Tabulated substitution energy and distance to the site's neighbours of silicon-doped crystals

Listed below are 13 silicon-doped crystals together with their substitution energy and distance to the site's neighbours. These values were obtained from PET-OMat-S calculations in UPET 0.3.1.

| crystal | crystal structure | defect | substitution energy (eV) | mean distance to neighbours (Å) |
|---|---|---|---|---|
| Al4Ag | P-6m2 | Si-doped, cell of 40 atoms | 0.3 | 2.86 |
| TiNb2C3 | Immm | Si-doped, cell of 30 atoms | 2.6 | 2.41 |
| GaInSe3 | R32 | Si-doped, cell of 30 atoms | 0.7 | 2.55 |
| NbN | I4_1md | Si-doped, cell of 36 atoms | 4.5 | 2.40 |
| ZnS | P6_3mc | Si-doped, cell of 48 atoms | 4.2 | 2.41 |
| TaAs | I4_1md | Si-doped, cell of 36 atoms | 0.6 | 2.60 |
| Al3Ga2InP6 | Cm | Si-doped, cell of 36 atoms | 0.6 | 2.29 |
| Al2Pt | antifluorite | Si-doped, cell of 24 atoms | 0.5 | 2.51 |
| RbKAl2F8 | Cmmm | Si-doped, cell of 24 atoms | 5.1 | 1.77 |
| AlGaO3 | R-3 | Si-doped, cell of 40 atoms | 2.3 | 1.83 |
| GaInO3 | R3c | Si-doped, cell of 40 atoms | −1.2 | 1.86 |
| HfPN3 | Amm2 | Si-doped, cell of 30 atoms | −0.4 | 1.77 |
| GaAlN2 | P3m1 | Si-doped, cell of 48 atoms | 6.2 | 2.24 |

The distance to the site's neighbours and the substitution energy of these crystals do not appear to be related in any clear way. Separating the 3 crystals that contain indium from the rest gives mean substitution energies of 0.0 eV and 2.6 eV, respectively. The distance to the site's neighbours is nearly the same for Si-doped AlGaO3 and Si-doped GaInO3 (1.83 Å and 1.86 Å), but their substitution energies differ clearly, at 2.3 eV and −1.2 eV. The highest substitution energy in the table belongs to Si-doped GaAlN2 (6.2 eV). The lowest belongs to Si-doped GaInO3 (−1.2 eV).

The defects are neutral, and their energies refer to atoms exchanged with the pure elements.